**Point defects in crystals that contain oxygen: maximum gap near the Fermi level and maximum atomic spin moment**

Below are the maximum gap near the Fermi level and maximum atomic spin moment of 9 point defects in crystals that contain oxygen, each obtained from an MS2 calculation in VASP 6.6.1. Geometries come from an earlier relaxation with PBEsol.

| crystal | crystal structure | defect | max. gap near the Fermi level (eV) | max. spin moment of an atom (μB) |
|---|---|---|---|---|
| CsPH2O4 | P2_1/m | Cs vacancy, cell of 31 atoms | 5.778 | 0.17 |
| LuTaO4 | P2/c | Lu vacancy, cell of 23 atoms | 3.759 | 0.11 |
| LaB2ClO4 | P-1 | F-doped, cell of 32 atoms | 3.389 | 0.36 |
| Mg5ZnO6 | Cmmm | Mg vacancy (site 3 of 3), cell of 23 atoms | 2.906 | 0.21 |
| MgZnO2 | P3m1 | Zn vacancy, cell of 35 atoms | 1.886 | 0.28 |
| BiVO4 | I4_1/a | O vacancy, cell of 23 atoms | 1.417 | 0.90 |
| ZnSb2O4 | P4_2/mbc | Sn-doped, cell of 28 atoms | 1.414 | 0.32 |
| VO2 | Pnma | F interstitial, cell of 25 atoms | 1.037 | 1.08 |
| Ni2SiO4 | spinel | Sb-doped, cell of 28 atoms | 0.219 | 1.66 |

In most cases, the maximum atomic spin moment is smaller where the maximum gap near the Fermi level is larger. F-doped LaB2ClO4 runs against this: its maximum gap near the Fermi level is larger than that of the Zn vacancy in MgZnO2 (3.389 eV against 1.886 eV), yet its maximum atomic spin moment is larger (0.36 μB against 0.28 μB). Of all entries, Sb-doped Ni2SiO4 shows the largest maximum atomic spin moment (1.66 μB) and the Lu vacancy in LuTaO4 the smallest maximum atomic spin moment (0.11 μB).